Band gaps for a set of crystals of space group R-3m that contain sulfur: calculated values

The table below lists the band gaps of 6 crystals of space group R-3m that contain sulfur, calculated with PBEsol in FLEUR MaX-R8.1. The atomic positions and cell parameters were fixed at the result of a preceding relaxation with PBE. Mean atomic masses are included for reference. They follow from the formula and are not outputs of the calculations.

| crystal | mean atomic mass (u) | band gap (eV) |
|---|---|---|
| RbLaS2 | 72.1 | 2.6 |
| NaBiS2 | 74.0 | 1.4 |
| CdPb3S4 | 107.8 | 0.6 |
| MoSn3S8 | 59.0 | 0.0 |
| InAgS2 | 71.7 | 0.0 |
| Co2SO | 41.5 | 0.0 |

Crystals with a higher mean atomic mass tend to have a larger band gap as well, although the relation is not strict. Not every pair follows the trend, however. CdPb3S4 has a higher mean atomic mass than RbLaS2, with 107.8 u compared with 72.1 u, but its band gap of 0.6 eV is smaller than the 2.6 eV of RbLaS2. For RbLaS2 and InAgS2, the mean atomic mass values of 72.1 u and 71.7 u are nearly equal, whereas the band gap values of 2.6 eV and 0.0 eV are not.

As is usual for PBEsol, the calculated band gaps are expected to fall below measured values.